Computed band gaps of crystals that contain barium

For 10 crystals that contain barium, the band gaps given below were computed with VASP at the r2SCAN+rVV10 level. The geometries used here were obtained from an earlier relaxation with PBE. Values of the mean atomic mass follow from the formula of each crystal and are not calculation results.

| crystal | mean atomic mass (u) | band gap (eV) |
|---|---|---|
| Ba2ZrTiO6 (P4/mmm) | 51 | 2.096 |
| BaSi2 (I4_1/amd) | 64 | 0.000 |
| BaSrZrHfO6 (F-43m) | 59 | 3.934 |
| Ba2HfSi2O8 (P4bm) | 49 | 4.840 |
| Ba2ZrTiO6 (P4mm) | 51 | 2.111 |
| BaLa3Sb3S (P-6m2) | 119 | 0.756 |
| BaMnSb2 (I4/mmm) | 109 | 0.000 |
| BaCaTi2O6 (Pmm2) | 37 | 2.472 |
| BaAg2SnSe4 (I222) | 98 | 0.460 |
| BaFe4Sb12 (Im-3) | 107 | 0.000 |

The data indicate an inverse tendency: where the mean atomic mass is higher, the band gap is mostly smaller. A counterexample is given by BaLa3Sb3S and BaSi2. With a mean atomic mass of 119 u, BaLa3Sb3S exceeds BaSi2 (64 u) in this respect, but its band gap, 0.756 eV, is larger than the 0.000 eV found for BaSi2. Separating the 5 crystals that contain oxygen from the rest gives mean band gap values of 3.091 eV and 0.243 eV, respectively.

Calculations of this kind do not establish whether all of these crystals can be synthesised, and some of them exist only as hypothetical structures.